**Crystals that contain gold: calculated bulk modulus and maximum zone-centre phonon frequency without LO shift**

In the table, calculated values of the bulk modulus and maximum zone-centre phonon frequency without LO shift are given for 10 crystals that contain gold. The calculations were performed with LAMMPS at the EAM level.

```
crystal,bulk modulus (GPa),"max. phonon at Γ, no LO shift (cm⁻¹)"
Au7Pd (Fm-3m),170.7,140.5
Ag6Au (R-3),104.6,164.0
Au5Pd3 (I4/mmm),175.6,164.7
Ag6AuPd (P4/mmm),112.5,179.5
AuPd4 (R-3m),184.9,202.1
Fe2Ni3Au3 (P-4m2),136.9,223.8
Fe2Co3Au3 (P-4m2),164.3,228.4
AlCuAu2 (I-4m2),130.5,241.9
Fe6AuPt (P4/mmm),145.1,242.9
FeCoAu (Pmm2),157.7,243.0
```

The highest maximum zone-centre phonon frequency without LO shift in the table is found for FeCoAu (243.0 cm⁻¹), and the lowest for Au7Pd (140.5 cm⁻¹). The bulk modulus and the maximum zone-centre phonon frequency without LO shift appear to be unrelated within this set. A mean maximum zone-centre phonon frequency without LO shift of 234.5 cm⁻¹ is obtained for the 4 crystals that contain iron, compared with 182.1 cm⁻¹ for the rest.